## Crystals of space group P-3m1 and their calculated mean nearest-neighbour distance and density

The mean nearest-neighbour distance and density given here for 8 crystals of space group P-3m1 were obtained by calculation, with revPBE as the method and GPAW 26.7.0 as the code. The mean atomic mass is not a calculated result. It follows directly from the chemical formula.

```
crystal,mean nearest-neighbour distance (Å),density (g/cm³),mean atomic mass (u)
SiGe,2.435,3.733,50.36
MgBe2As2,2.417,3.878,38.43
MgAl2C2,2.125,2.873,20.46
AlInCu2O4,1.943,5.530,41.61
SiSn,2.587,4.333,73.40
MgBe2P2,2.319,2.365,20.86
Mg3SO2,2.284,3.035,22.83
Si3Sn,2.449,3.460,50.74
```

Comparing the columns shows that a higher mean atomic mass mostly accompanies a larger mean nearest-neighbour distance, even if the pattern has exceptions. The comparison between MgBe2P2 and AlInCu2O4 departs from this pattern, since MgBe2P2 has the larger mean nearest-neighbour distance, 2.319 Å against 1.943 Å, while its mean atomic mass is lower, 20.86 u against 41.61 u. Among all entries, SiSn shows the largest mean nearest-neighbour distance and AlInCu2O4 the smallest mean nearest-neighbour distance, with values of 2.587 Å and 1.943 Å respectively. Because revPBE usually gives slightly larger volumes than measured, the densities obtained with it are slightly too low.